Crystals that contain oxygen compared by band gap, elastic constant C11, effective electron mass and transverse speed of sound

Each row of the table belongs to one of 9 crystals that contain oxygen and shows its band gap, elastic constant C11, effective electron mass and transverse speed of sound, as GPAW 26.7.0 calculates them with PBE.

```
crystal            band gap (eV)  C11 (GPa)  electron mass (mₑ)  transverse speed of sound (km/s)
ZrO2 (P4_2/nmc)              4.1        340                0.81                              2.84
AlAsO3 (R3m)                 3.8        248                0.74                              3.21
BaO2 (I4/mmm)                2.2        127                0.57                              2.53
K2Si2Pb2O7 (P-3)             3.1         97                0.56                              2.09
Ba4Se3O (Pm-3m)              1.4         85                0.42                              2.20
HfSi2SnO8 (I-4m2)            2.7        361                0.41                              3.95
YAlO3 (P3m1)                 2.6        256                0.39                              3.12
Sr2HfGeO6 (Fm-3m)            4.1        313                0.37                              3.88
AlInO3 (R-3c)                2.0        314                0.26                              3.47
```

The lowest transverse speed of sound belongs to K2Si2Pb2O7 (2.09 km/s), the highest transverse speed of sound to HfSi2SnO8 (3.95 km/s). In most cases, a crystal with a higher elastic constant C11 also shows a higher transverse speed of sound. ZrO2 runs against this tendency: its elastic constant C11 is higher than that of AlAsO3 (340 GPa against 248 GPa), yet its transverse speed of sound is lower (2.84 km/s against 3.21 km/s).

Measured band gaps are usually larger than those that PBE gives. Some of these crystals exist only on paper, and calculations like these cannot show whether all of them can be made.